Computed density, maximum zone-centre phonon frequency without LO shift, mean nearest-neighbour distance and Young's modulus for a set of crystals of space group Pmm2

Below are 9 crystals of space group Pmm2. For each one, UPET 0.3.1 calculations at the PET-MAD-S 1.6 level give the density, maximum zone-centre phonon frequency without LO shift, mean nearest-neighbour distance and Young's modulus shown. Not every crystal here is known to exist. Calculations of this kind do not show which ones can be made.

```
crystal,density (g/cm³),"max. phonon at Γ, no LO shift (cm⁻¹)",mean nearest-neighbour distance (Å),Young's modulus (GPa)
Si5Ge2C5,3.91,879,1.921,230.81
MgGeCS,3.49,692,2.103,120.22
GaBAsP,4.63,648,2.148,182.28
AlCuSeS,4.21,425,2.310,83.30
NbWSiC,9.66,614,2.314,261.45
Al4AsP3,2.71,434,2.382,114.19
Pb5C3,9.56,488,2.429,51.33
MgPbTeSe,5.86,262,2.795,44.44
CdAg5Sn2,9.50,151,2.961,53.12
```

The maximum zone-centre phonon frequency without LO shift and the mean nearest-neighbour distance mostly move in opposite directions: where the maximum zone-centre phonon frequency without LO shift is higher, the mean nearest-neighbour distance is usually smaller. Pb5C3 does not fit this tendency: its maximum zone-centre phonon frequency without LO shift is higher than that of AlCuSeS (488 cm⁻¹ against 425 cm⁻¹), yet its mean nearest-neighbour distance is larger, 2.429 Å against 2.310 Å. Si5Ge2C5 has the highest maximum zone-centre phonon frequency without LO shift in the table, 879 cm⁻¹, and CdAg5Sn2 has the lowest, 151 cm⁻¹. If you average the maximum zone-centre phonon frequency without LO shift over the 4 crystals that contain carbon, you get 668 cm⁻¹. For the remaining crystals you get 384 cm⁻¹.